Effective electron mass, minimum direct gap and formation energy for crystals that contain arsenic

The table lists effective electron mass, minimum direct gap and formation energy for 11 crystals that contain arsenic, calculated with PBE in SIESTA. The mean atomic mass is not a calculated result. It follows from the formula.

| crystal | structure | electron mass (mₑ) | mean atomic mass (u) | minimum direct gap (eV) | formation energy (eV/atom) |
|---|---|---|---|---|---|
| Mg4As2O9 | P-3 | 0.35 | 26 | 1.396 | -1.890 |
| AlAsO4 | P3_221 | 0.54 | 28 | 3.668 | -1.744 |
| Al8AsP7 | R3m | 0.33 | 32 | 2.239 | -0.627 |
| Al4SbAs3 | R3m | 0.11 | 57 | 0.715 | -0.400 |
| Al3Ga3As5P | P3m1 | 0.07 | 58 | 0.957 | -0.445 |
| Ga5As2P3 | R3m | 0.06 | 59 | 0.828 | -0.385 |
| Al2Ga5As5P2 | R3m | 0.05 | 60 | 0.647 | -0.418 |
| SrAgAsS3 | Cc | 0.69 | 61 | 2.141 | -0.837 |
| Sc4CdAs4S | R3m | 3.39 | 62 | 1.410 | -0.884 |
| AlGaInAs3 | Imm2 | 0.03 | 73 | 0.397 | -0.358 |
| Al2In3As5 | Cm | 0.03 | 77 | 0.374 | -0.348 |

Crystals with a larger minimum direct gap mostly have a larger effective electron mass as well. AlAsO4 and Sc4CdAs4S break the pattern. The minimum direct gap of AlAsO4 is larger (3.668 eV against 1.410 eV), but its effective electron mass is smaller (0.54 mₑ against 3.39 mₑ).